Here we compare 8 sheets that contain sulfur in terms of their layer spacing, mean nearest-neighbour distance and energy above the bulk. The values were computed with PET-MAD-S 1.6+D3(BJ), using UPET 0.3.1.

```
crystal,form,layer spacing (Å),mean nearest-neighbour distance (Å),energy above the bulk (J/m²)
PdPt3S8,2 layers,5.329,2.39,0.488
ZrS2,3 layers,5.785,2.57,0.373
ZrSnS4,2 layers,5.891,2.57,0.336
SnS2,3 layers,5.947,2.57,0.313
ZrHf3Se4S4,2 layers,6.059,2.58,0.338
Ta2NiS5,2 layers,6.095,2.34,0.433
Sn2Se3S,3 layers,6.125,2.65,0.314
WSeS,5 layers,6.384,2.45,0.485
```

The energy above the bulk is highest for PdPt3S8 (0.488 J/m²) and lowest for SnS2 (0.313 J/m²). On the whole, the mean nearest-neighbour distance is smaller in crystals whose energy above the bulk is higher, although not in every case. Compare ZrHf3Se4S4 with SnS2. Although ZrHf3Se4S4 has the higher energy above the bulk (0.338 J/m² versus 0.313 J/m²), its mean nearest-neighbour distance of 2.58 Å is larger than that of SnS2, which is 2.57 Å. If we separate out the 3 crystals that contain tin, their mean energy above the bulk comes to 0.321 J/m², while the rest average 0.423 J/m².